## Computed substitution energy, distance to the site's neighbours, density of states near the Fermi level and change in volume per atom for nitrogen-doped crystals that contain sulfur

For 11 nitrogen-doped crystals that contain sulfur I have computed the substitution energy, distance to the site's neighbours, density of states near the Fermi level and change in volume per atom with PBEsol, using the unnamed code. The results are collected in the table below.

| crystal | crystal structure | defect | substitution energy (eV) | mean distance to neighbours (Å) | DOS within 0.4 eV of the Fermi level (states/eV per atom) | change in volume (%) |
|---|---|---|---|---|---|---|
| Y2CS | R-3m | N-doped, cell of 28 atoms | −3.0 | 2.496 | 0.11 | −0.983 |
| Cd3SeS2 | P-3m1 | N-doped, cell of 24 atoms | 3.6 | 2.393 | 0.34 | −2.518 |
| Nb3S4 | P6_3/m | N-doped, cell of 28 atoms | 1.1 | 2.338 | 0.41 | −2.396 |
| NbS | NiAs type | N-doped, cell of 36 atoms | 1.0 | 2.321 | 0.61 | −1.438 |
| PaSO | half-Heusler | N-doped, cell of 24 atoms | −3.3 | 2.223 | 1.45 | −1.902 |
| V5S4 | I4/m | N-doped, cell of 27 atoms | 1.0 | 2.136 | 0.62 | −2.013 |
| TiNbS4 | Cmmm | N-doped, cell of 24 atoms | 0.9 | 1.991 | 0.39 | −1.668 |
| In2FeS4 | spinel | N-doped, cell of 28 atoms | 2.1 | 1.928 | 0.37 | −2.932 |
| Cu3AsS4 | Pmn2_1 | N-doped, cell of 32 atoms | 1.7 | 1.918 | 0.31 | −3.051 |
| CuAsS | Pnma | N-doped, cell of 24 atoms | 1.7 | 1.917 | 0.19 | −3.708 |
| Cu2GeS3 | Imm2 | N-doped, cell of 30 atoms | 1.7 | 1.900 | 0.22 | −3.148 |

The substitution energy ranges from −3.3 eV for N-doped PaSO to 3.6 eV for N-doped Cd3SeS2. By and large, change in volume per atom and substitution energy run against each other in this table. A counterexample: N-doped Cd3SeS2 (change in volume per atom −2.518 %, substitution energy 3.6 eV) and N-doped CuAsS (change in volume per atom −3.708 %, substitution energy 1.7 eV). The change in volume per atom of N-doped Cd3SeS2 is larger, yet its substitution energy is higher.

All defect energies refer to neutral defects, with atoms exchanged with the pure elements.